Effective electron mass, density and band gap of crystals of space group P3m1, calculated values

For 6 crystals of space group P3m1, we calculated the effective electron mass, density and band gap with r2SCAN, using the unnamed code. The results are given below. The mean atomic mass is not a calculated result but follows directly from the chemical formula.

```
crystal     mean atomic mass (u)  electron mass (mₑ)  density (g/cm³)  band gap (eV)
Cd6Te3Se2S                103.94                0.10             5.50           0.57
Cd6TeSe5                   99.74                0.09             5.54           0.50
MgCdS2                     50.21                0.22             3.47           2.49
Y2GaN3                     48.26                0.22             5.02           0.92
MgZrN2                     35.89                0.84             4.69           2.64
Al3Ga2BN6                  26.27                0.34             4.35           3.48
```

A larger band gap is, in most cases, accompanied by a larger effective electron mass. Compared with MgZrN2, Al3Ga2BN6 has a larger band gap (3.48 eV against 2.64 eV) but a smaller effective electron mass (0.34 mₑ against 0.84 mₑ), contrary to the trend.

Averaged over the 3 crystals that contain cadmium, the band gap is 1.19 eV, against 2.35 eV for the other crystals. Al3Ga2BN6 has the largest band gap in the table, and Cd6TeSe5 has the smallest band gap.